## Lattice parameter a and Debye temperature across crystals of space group Fm-3m that contain nitrogen

Below are 7 crystals of space group Fm-3m that contain nitrogen. The lattice parameter a and Debye temperature in the table come from r2SCAN calculations run in VASP 6.6.1.

```
crystal      a (Å)  elastic Debye temperature (K)
Ca6SiGeN2   9.5958                          454.6
Ca6AuSiN2   9.6160                          382.3
Ca6SiBiN2   9.6845                          413.0
Ca6SiSnN2   9.6910                          421.1
Sr6BiPN2   10.2959                          320.4
Sr6BiAsN2  10.3302                          311.0
Sr6BiSbN2  10.4244                          301.8
```

The Debye temperature ranges from 301.8 K for Sr6BiSbN2 up to 454.6 K for Ca6SiGeN2. The Debye temperature and the lattice parameter a tend to move in opposite directions in this table. Compare Ca6SiSnN2 with Ca6AuSiN2: at 421.1 K against 382.3 K, the Debye temperature of Ca6SiSnN2 is higher, while its lattice parameter a of 9.6910 Å is larger than the 9.6160 Å of Ca6AuSiN2. The mean Debye temperature is 417.8 K among the 4 crystals that contain calcium and 311.1 K among the others. The Debye temperature falls steadily down the group in Sr6BiPN2 320.4 K, Sr6BiAsN2 311.0 K, Sr6BiSbN2 301.8 K.